We calculate the ionisation energy, surface energy, mean nearest-neighbour distance and electron affinity of 8 films that contain tellurium with PBE, using the unnamed plane-wave code, and collect the results in the table below.

\begin{tabular}{lrrrrrr}
\hline
crystal & crystal structure & film & ionisation energy (eV) & surface energy (J/m²) & mean nearest-neighbour distance (Å) & electron affinity (eV) \\
\hline
TlBiTe2(10-10) & R-3m & 5.3 Å & 4.7 & 0.23 & 3.0311 & 4.608 \\
SnPb4Te2Se3(11-20) & R3m & 4.5 Å & 4.8 & 0.16 & 2.8948 & 3.491 \\
CdTe(110) & zinc blende & 7.0 Å & 5.3 & 0.22 & 2.8162 & 3.823 \\
Cd5Te4Se(010) & R3m & 9.3 Å & 5.4 & 0.19 & 2.7607 & 4.051 \\
ZnCd4Te5(100) & Imm2 & 9.2 Å & 5.3 & 0.20 & 2.7481 & 3.867 \\
AlAgTe2(11-20) & R-3m & 8.2 Å & 5.5 & -0.01 & 2.6378 & 3.397 \\
CdHg4TeSe4(010) & Imm2 & 4.5 Å & 5.3 & 0.10 & 2.6371 & 4.258 \\
LiGaTe2(11-20) & R3m & 11.0 Å & 5.2 & 0.16 & 2.5978 & 4.528 \\
\hline
\end{tabular}

The data show a broad trend in which the mean nearest-neighbour distance is larger where the surface energy is higher. The tendency does not hold for ZnCd4Te5(100) and SnPb4Te2Se3(11-20). With a surface energy of 0.20 J/m², ZnCd4Te5(100) exceeds SnPb4Te2Se3(11-20) (0.16 J/m²) in this respect, but its mean nearest-neighbour distance of 2.7481 Å is smaller than that of SnPb4Te2Se3(11-20), which is 2.8948 Å. With 3.0311 Å, TlBiTe2(10-10) tops the table in mean nearest-neighbour distance, and LiGaTe2(11-20) comes last with 2.5978 Å.